For 10 sheets that contain selenium, we calculated the minimum direct gap, mean nearest-neighbour distance, energy above the bulk and effective electron mass with r2SCAN+D3(BJ) in the unnamed plane-wave code, and the results are gathered in the table below.

| crystal | form | minimum direct gap (eV) | mean nearest-neighbour distance (Å) | energy above the bulk (J/m²) | electron mass (mₑ) |
|---|---|---|---|---|---|
| Mo2SeS3 | single layer | 1.736 | 2.42 | 0.4 | 0.46 |
| Mo3TeSeS4 | single layer | 1.643 | 2.45 | 0.4 | 0.52 |
| Hg3AsSe3SI | 3 layers | 0.973 | 2.51 | 0.4 | 0.26 |
| Zr2HfSe6 | 4 layers | 1.370 | 2.67 | 0.4 | 0.42 |
| Sb6Te4Se4S | 2 layers | 0.588 | 2.88 | 0.3 | 0.13 |
| ScSiSe3 | 4 layers | 1.597 | 2.37 | 0.3 | 0.61 |
| ZnSnSe2 | single layer | 1.695 | 2.55 | 0.3 | 0.44 |
| Bi2Sb2Te5Se | single layer | 1.234 | 3.02 | 0.3 | 0.12 |
| Al2Se5 | 2 layers | 1.821 | 2.41 | 0.3 | 0.29 |
| In2SeS | 4 layers | 1.296 | 2.58 | 0.3 | 0.19 |

Crystals with a larger minimum direct gap mostly have a smaller mean nearest-neighbour distance, although this is a tendency rather than a strict rule. Compare Zr2HfSe6 with Hg3AsSe3SI. Although the minimum direct gap of Zr2HfSe6 (1.370 eV) is larger than that of Hg3AsSe3SI (0.973 eV), the mean nearest-neighbour distance of Zr2HfSe6 (2.67 Å) is larger than that of Hg3AsSe3SI (2.51 Å).